Values of formation energy and band gap were calculated for 17 crystals of space group P3m1 using LAK in VASP and are tabulated here. The column for mean atomic mass is derived from the formula of each crystal and involves no calculation.

| crystal | formation energy (eV/atom) | mean atomic mass (u) | band gap (eV) |
|---|---|---|---|
| Si5C3 | 0.73 | 22.1 | 0.0 |
| ScInBN3 | −0.01 | 35.4 | 1.8 |
| YScO3 | −3.80 | 36.4 | 4.2 |
| HfSi2C3 | 0.16 | 45.1 | 0.0 |
| TiWSiC3 | 0.09 | 49.3 | 0.0 |
| MgZnAsCl | −0.74 | 50.0 | 0.0 |
| HfSiC2 | −0.18 | 57.6 | 1.4 |
| WSiC2 | 0.19 | 59.0 | 0.0 |
| ScBiO3 | −2.39 | 60.4 | 2.1 |
| Ge3Sn2C3 | 0.72 | 61.4 | 0.0 |
| Si5Sn3 | 0.28 | 62.1 | 0.0 |
| In2BAsP2 | 0.02 | 62.9 | 0.0 |
| ZrTa2SiC4 | −0.10 | 66.2 | 0.0 |
| Zr2HfPb3O9 | −2.87 | 75.1 | 3.7 |
| CsKSn2P2 | −0.42 | 78.6 | 1.0 |
| TaWC | −0.35 | 125.6 | 0.0 |
| TaWGe | 0.38 | 145.8 | 0.0 |

In general, a higher formation energy goes with a smaller band gap in this table. One exception is ScInBN3 compared with MgZnAsCl. Its formation energy of −0.01 eV/atom exceeds the −0.74 eV/atom of MgZnAsCl, while its band gap of 1.8 eV is larger than the 0.0 eV of MgZnAsCl. Si5C3 shows the highest formation energy in the table (0.73 eV/atom). The lowest formation energy belongs to YScO3 (−3.80 eV/atom).